### Crystals of space group F-43m that contain hydrogen compared by lattice parameter a and maximum atomic spin moment

Here 8 crystals of space group F-43m that contain hydrogen are set side by side by their lattice parameter a and maximum atomic spin moment. Every value was computed with PBEsol using GPAW 26.7.0.

```
crystal,a (Å),max. spin moment of an atom (μB)
CsRbMnH6,8.629,3.00
CsKMnH6,8.492,3.00
CsNaMnH6,8.264,2.98
BaTiCuH6,7.575,0.70
SrLiTiH6,7.574,0.64
SrTiCuH6,7.405,0.70
CaTiCuH6,7.249,0.69
TiCuPbH6,7.245,0.38
```

Averaged over the 5 crystals that contain titanium, the maximum atomic spin moment comes to 0.62 μB. The remaining crystals average 2.99 μB. There is a general trend linking the two properties. Crystals whose maximum atomic spin moment is larger mostly have a lattice parameter a that is larger too. The comparison between SrTiCuH6 and SrLiTiH6 breaks the pattern. The maximum atomic spin moment is 0.70 μB for SrTiCuH6 and 0.64 μB for SrLiTiH6, but the lattice parameter a of SrTiCuH6, 7.405 Å, is smaller than the 7.574 Å found for SrLiTiH6.